# Calculated density, formation energy and minimum optical phonon frequency of crystals that contain bismuth

The table below lists the density, formation energy and minimum optical phonon frequency of 8 crystals that contain bismuth, as calculated with MACE-MPA-0+D3(BJ) in MACE. It should be stated that the mean atomic mass follows from the formula alone and is not a calculated quantity.

<table>
<tr><th>crystal</th><th>density (g/cm³)</th><th>formation energy (eV/atom)</th><th>mean atomic mass (u)</th><th>min. optical phonon at Γ (cm⁻¹)</th></tr>
<tr><td>Ga2BiN3 (Imm2)</td><td>7.812</td><td>-0.14</td><td>65</td><td>84</td></tr>
<tr><td>NaZr2BiO6 (P4mm)</td><td>5.745</td><td>-2.71</td><td>51</td><td>-39</td></tr>
<tr><td>LiBiO2 (P4mm)</td><td>7.162</td><td>-1.63</td><td>62</td><td>207</td></tr>
<tr><td>BiSb3Te5Se (Cm)</td><td>6.969</td><td>-0.15</td><td>129</td><td>27</td></tr>
<tr><td>Ca2TaBiO6 (Amm2)</td><td>4.473</td><td>-2.61</td><td>57</td><td>-45</td></tr>
<tr><td>PrBiTe2Cl2 (P4mm)</td><td>6.737</td><td>-1.35</td><td>113</td><td>-31</td></tr>
<tr><td>LaSc2BiO6 (R3)</td><td>6.462</td><td>-3.17</td><td>53</td><td>93</td></tr>
<tr><td>Ba2Ca2BiPS (I4mm)</td><td>4.558</td><td>-1.31</td><td>90</td><td>12</td></tr>
</table>

Of the crystals in the table, LiBiO2 has the highest minimum optical phonon frequency, at 207 cm⁻¹, and Ca2TaBiO6 the lowest, at -45 cm⁻¹. On the whole, density and minimum optical phonon frequency move in the same direction across the table, although individual crystals depart from this. The comparison of BiSb3Te5Se with LaSc2BiO6 runs against this tendency. Although the density of BiSb3Te5Se is higher, at 6.969 g/cm³ compared with 6.462 g/cm³, its minimum optical phonon frequency of 27 cm⁻¹ is lower than the 93 cm⁻¹ of LaSc2BiO6. In the phonon table, negative frequencies denote imaginary modes, which indicate that the structure is not stable in this form.